## Calculated maximum shift of a host atom, defect formation energy and density of states near the Fermi level of germanium vacancies

Table 1 lists the maximum shift of a host atom, defect formation energy and density of states near the Fermi level of 12 germanium vacancies, calculated at the PBEsol level with the unnamed plane-wave code.

```
crystal      crystal structure                                                      defect  max. shift of a host atom (Å)  defect formation energy (eV)  DOS within 0.4 eV of the Fermi level (states/eV per atom)
Hf3Ge2                  P4/mbm                                Ge vacancy, cell of 39 atoms                            0.1                         3.460                                                      0.687
Ta2SiGe                   Pmm2                                Ge vacancy, cell of 31 atoms                            0.1                         2.545                                                      0.451
RhGe                      Pnma                                Ge vacancy, cell of 31 atoms                            0.1                         3.227                                                      0.501
PdPt3Si2Ge2                 Pm  Ge vacancy (next to 1 Pd, 5 Pt and 2 Si), cell of 31 atoms                            0.1                         1.110                                                      0.251
CoNi3Si3Ge                  Pm                                Ge vacancy, cell of 31 atoms                            0.1                         2.409                                                      0.383
WSiGe                     Amm2   Ge vacancy (next to 2 Ge, 3 Si and 5 W), cell of 23 atoms                            0.2                         1.926                                                      0.353
TiNbGe4                   F222                 Ge vacancy (14-fold site), cell of 35 atoms                            0.2                         1.498                                                      0.363
TiVSi2Ge2                 F222                                Ge vacancy, cell of 35 atoms                            0.3                         1.586                                                      0.435
Si3Ge7C4                   R3m                  Ge vacancy (site 3 of 7), cell of 41 atoms                            0.5                         2.279                                                      0.234
Ti3Co3SiGe2                P-6        Ge vacancy (next to 6 Co and 3 Ti), cell of 26 atoms                            0.5                         2.819                                                      0.804
Ge9Sn                      R3m                  Ge vacancy (site 3 of 9), cell of 29 atoms                            0.5                         0.932                                                      0.199
Ge                         R-3                  Ge vacancy (site 2 of 2), cell of 31 atoms                            0.7                         1.311                                                      0.233
```

Crystals with a higher density of states near the Fermi level tend to have a higher defect formation energy as well. One departure from this trend involves the Ge vacancy in TiNbGe4 and the Ge vacancy in Si3Ge7C4: although the density of states near the Fermi level of the Ge vacancy in TiNbGe4 is higher (0.363 states/eV per atom versus 0.234 states/eV per atom), its defect formation energy, 1.498 eV, is lower than that of the Ge vacancy in Si3Ge7C4, 2.279 eV. At 0.804 states/eV per atom, the density of states near the Fermi level of the Ge vacancy in Ti3Co3SiGe2 is the highest in the table. That of the Ge vacancy in Ge9Sn, 0.199 states/eV per atom, is the lowest.

For the neutral defects studied, energies are given relative to the pure elements, with which atoms are exchanged.